This table covers 7 crystals of space group Amm2 that contain gallium. Its columns give the density and lattice parameter b, computed with WC using SIESTA 5.4.2.

```
crystal   density (g/cm³)   b (Å)
Ga4SbP3             4.553  7.9888
AlGa7Au4            9.467  8.6396
Ga4SbAs3            5.276  8.2318
GaCuS2              4.373  7.5196
AlGa7Ag4            6.813  8.4163
Zn4AlGa7            6.010  8.3405
AlGa7Pt4           10.215  8.3560
```

AlGa7Au4 has the largest lattice parameter b here, 8.6396 Å. GaCuS2 has the smallest, 7.5196 Å. Put the density next to the lattice parameter b. Where the density is higher, the lattice parameter b is mostly larger as well. Not every pair follows this. For AlGa7Pt4, the density is 10.215 g/cm³, above the 9.467 g/cm³ of AlGa7Au4. But the lattice parameter b of AlGa7Pt4 is 8.3560 Å, which is smaller than the 8.6396 Å of AlGa7Au4.